# Calculated values of density and volume per atom for crystals that contain oxygen

This table collects calculated values of density and volume per atom for 9 crystals that contain oxygen. The calculations used PET-OMat-S as implemented in UPET 0.3.1. The formula alone fixes the mean atomic mass listed in the table.

```json
[
  {"crystal": "Ti2TaVO8", "structure": "Immm", "mean atomic mass (u)": 38, "density (g/cm³)": 5.7, "volume per atom (Å³)": 11.1},
  {"crystal": "NaSr2LaTi4O12", "structure": "P-42m", "mean atomic mass (u)": 36, "density (g/cm³)": 5.0, "volume per atom (Å³)": 12.0},
  {"crystal": "MgRh2O4", "structure": "spinel", "mean atomic mass (u)": 42, "density (g/cm³)": 6.1, "volume per atom (Å³)": 11.5},
  {"crystal": "Y4Zr3HfO14", "structure": "R-3m", "mean atomic mass (u)": 47, "density (g/cm³)": 5.9, "volume per atom (Å³)": 13.3},
  {"crystal": "Al2CO", "structure": "Ima2", "mean atomic mass (u)": 20, "density (g/cm³)": 2.9, "volume per atom (Å³)": 11.6},
  {"crystal": "Zn2As2O7", "structure": "C2/m", "mean atomic mass (u)": 36, "density (g/cm³)": 4.7, "volume per atom (Å³)": 12.5},
  {"crystal": "Ti3VO8", "structure": "Immm", "mean atomic mass (u)": 27, "density (g/cm³)": 4.2, "volume per atom (Å³)": 10.6},
  {"crystal": "BaWO4", "structure": "I4_1/amd", "mean atomic mass (u)": 64, "density (g/cm³)": 5.3, "volume per atom (Å³)": 20.3},
  {"crystal": "SmAgO3", "structure": "cubic perovskite", "mean atomic mass (u)": 61, "density (g/cm³)": 7.6, "volume per atom (Å³)": 13.3}
]
```

As a rule, a higher mean atomic mass goes with a larger volume per atom, though the rule need not hold for every pair. One exception is MgRh2O4. Its mean atomic mass of 42 u exceeds the 36 u of Zn2As2O7, but its volume per atom (11.5 Å³) is smaller than that of Zn2As2O7 (12.5 Å³). The comparison of Ti2TaVO8 and Al2CO likewise runs against the tendency. Ti2TaVO8 has a mean atomic mass of 38 u, which is higher than the 20 u of Al2CO. Its volume per atom of 11.1 Å³ is nevertheless smaller than the 11.6 Å³ of Al2CO. For the 3 crystals that contain titanium, the mean volume per atom is 11.2 Å³. It is 13.8 Å³ for all other crystals.